Computed values of minimum direct gap, lattice parameter b, lattice parameter c and density in crystals of space group Cmcm that contain oxygen

Each row of the table is one of 6 crystals of space group Cmcm that contain oxygen. The columns hold minimum direct gap, lattice parameter b, lattice parameter c and density. These were obtained from calculations with LDA in Quantum ESPRESSO.

| crystal | minimum direct gap (eV) | b (Å) | c (Å) | density (g/cm³) |
|---|---|---|---|---|
| MgSO4 | 5.98 | 7.809 | 6.345 | 3.14 |
| CaSO4 | 5.62 | 8.004 | 7.410 | 2.89 |
| CdSO4 | 3.63 | 8.106 | 7.036 | 4.58 |
| VInO4 | 3.22 | 8.402 | 6.561 | 4.87 |
| MgTi2O5 | 2.85 | 9.622 | 9.884 | 3.78 |
| InAsO4 | 1.92 | 8.032 | 6.789 | 5.58 |

Crystals with a higher density mostly have a smaller minimum direct gap. The tendency does not hold for every pair. For MgSO4, the density is higher than for CaSO4 (3.14 g/cm³ and 2.89 g/cm³), but the minimum direct gap is larger (5.98 eV and 5.62 eV). The minimum direct gap is largest for MgSO4 (5.98 eV) and smallest for InAsO4 (1.92 eV).